### C-axis Drude plasma energy, density, product of resistivity and mean free path and volume per atom of crystals of space group P-3m1

What follows are the calculated c-axis Drude plasma energy, density, product of resistivity and mean free path and volume per atom of 13 crystals of space group P-3m1. The method was PBEsol, and the program was Quantum ESPRESSO 7.5.

<table>
<tr><th>crystal</th><th>c-axis Drude plasma energy (eV)</th><th>density (g/cm³)</th><th>resistivity × mean free path (×10⁻¹⁶ Ω m²)</th><th>volume per atom (Å³)</th></tr>
<tr><td>Ti2TaC2N</td><td>6.089</td><td>8.648</td><td>8.44</td><td>10.071</td></tr>
<tr><td>HfTi2C2N</td><td>4.866</td><td>8.238</td><td>12.89</td><td>10.491</td></tr>
<tr><td>TaNb2C3</td><td>7.144</td><td>10.137</td><td>7.81</td><td>10.997</td></tr>
<tr><td>Hf2TiCN2</td><td>5.584</td><td>11.178</td><td>9.59</td><td>11.015</td></tr>
<tr><td>Sc2HfN3</td><td>4.815</td><td>7.670</td><td>14.12</td><td>11.201</td></tr>
<tr><td>HfWC2</td><td>4.093</td><td>13.773</td><td>13.30</td><td>11.645</td></tr>
<tr><td>ZrHf2CN2</td><td>6.912</td><td>11.435</td><td>8.91</td><td>11.816</td></tr>
<tr><td>NiRu2</td><td>6.208</td><td>11.488</td><td>4.34</td><td>12.567</td></tr>
<tr><td>Al2Ru3Si</td><td>5.451</td><td>8.345</td><td>8.36</td><td>12.777</td></tr>
<tr><td>TiAl2Ru3</td><td>4.125</td><td>8.310</td><td>10.96</td><td>13.489</td></tr>
<tr><td>Al2Ni</td><td>6.396</td><td>4.620</td><td>9.67</td><td>13.497</td></tr>
<tr><td>TiAl</td><td>2.521</td><td>3.785</td><td>11.08</td><td>16.418</td></tr>
<tr><td>YAl2Si2</td><td>1.716</td><td>3.374</td><td>17.17</td><td>19.590</td></tr>
</table>

YAl2Si2 has the largest product of resistivity and mean free path in the table. The smallest belongs to NiRu2. There is a clear tendency here. The c-axis Drude plasma energy is usually lower when the product of resistivity and mean free path is larger. Al2Ni and Al2Ru3Si go against this tendency. Al2Ni has the larger product of resistivity and mean free path, 9.67 ×10⁻¹⁶ Ω m² against 8.36 ×10⁻¹⁶ Ω m². Yet its c-axis Drude plasma energy is higher, 6.396 eV against 5.451 eV. One more pair runs against the pattern, Sc2HfN3 and TiAl. Of the two, Sc2HfN3 has the larger product of resistivity and mean free path, 14.12 ×10⁻¹⁶ Ω m² against 11.08 ×10⁻¹⁶ Ω m². Its c-axis Drude plasma energy is still higher, at 4.815 eV compared with 2.521 eV for TiAl. On average, the product of resistivity and mean free path is 7.89 ×10⁻¹⁶ Ω m² for the 3 crystals that contain ruthenium. For the rest, it is 11.30 ×10⁻¹⁶ Ω m².